## Band gap, lattice parameter a, minimum optical phonon frequency and maximum zone-centre phonon frequency without LO shift of crystals of space group I-42d

Recorded below are the band gap, lattice parameter a, minimum optical phonon frequency and maximum zone-centre phonon frequency without LO shift of 7 crystals of space group I-42d. Every value was calculated with LDA using GPAW 26.7.0.

| crystal | band gap (eV) | a (Å) | min. optical phonon at Γ (cm⁻¹) | max. phonon at Γ, no LO shift (cm⁻¹) |
|---|---|---|---|---|
| SiO2 | 5.777 | 4.9054 | 143.93 | 1111.63 |
| SiS2 | 2.598 | 5.3678 | 118.53 | 548.18 |
| YGaN2 | 2.431 | 5.4500 | 172.18 | 675.83 |
| CuBTe2 | 1.048 | 5.5552 | 71.90 | 545.20 |
| SiSe2 | 2.077 | 5.6640 | 66.61 | 448.10 |
| Al2GeSe | 1.109 | 5.6779 | 80.15 | 393.31 |
| LiGaSe2 | 2.129 | 5.7699 | 65.20 | 365.01 |

On the whole, the maximum zone-centre phonon frequency without LO shift is lower where the lattice parameter a is larger. An exception is YGaN2: its lattice parameter a is larger than that of SiS2 (5.4500 Å against 5.3678 Å), yet its maximum zone-centre phonon frequency without LO shift is higher (675.83 cm⁻¹ against 548.18 cm⁻¹). The 3 crystals that contain selenium have a mean maximum zone-centre phonon frequency without LO shift of 402.14 cm⁻¹, the remainder one of 720.21 cm⁻¹.